### Crystals of space group P6/mmm and their calculated Fermi velocity and volume per atom

The table below lists the Fermi velocity and volume per atom of 9 crystals of space group P6/mmm, all calculated with r2SCAN in GPAW.

```
crystal  mean Fermi velocity (×10⁵ m/s)  volume per atom (Å³)
BaSb2                               4.6                 36.65
LaCd2                               5.1                 26.74
LaAl2                               5.2                 24.59
LaGa2                               5.2                 24.01
CaAl2                               7.8                 22.96
SiSb                               14.1                 22.53
YGa2                                7.0                 20.89
ScGa2                               6.2                 17.55
LuB2                                7.3                 11.12
```

The highest Fermi velocity in the table belongs to SiSb (14.1 ×10⁵ m/s), the lowest to BaSb2 (4.6 ×10⁵ m/s). Crystals with a higher Fermi velocity tend to have a smaller volume per atom, although the trend is not without exceptions.

An exception is found in CaAl2 and ScGa2, where the crystal with the higher Fermi velocity, CaAl2 (7.8 ×10⁵ m/s against 6.2 ×10⁵ m/s), has the larger volume per atom, 22.96 Å³ against 17.55 Å³. One more exception involves SiSb and LuB2. If we compare the two, the Fermi velocity of SiSb is higher, 14.1 ×10⁵ m/s against 7.3 ×10⁵ m/s. Its volume per atom, however, is larger: 22.53 Å³ for SiSb and 11.12 Å³ for LuB2.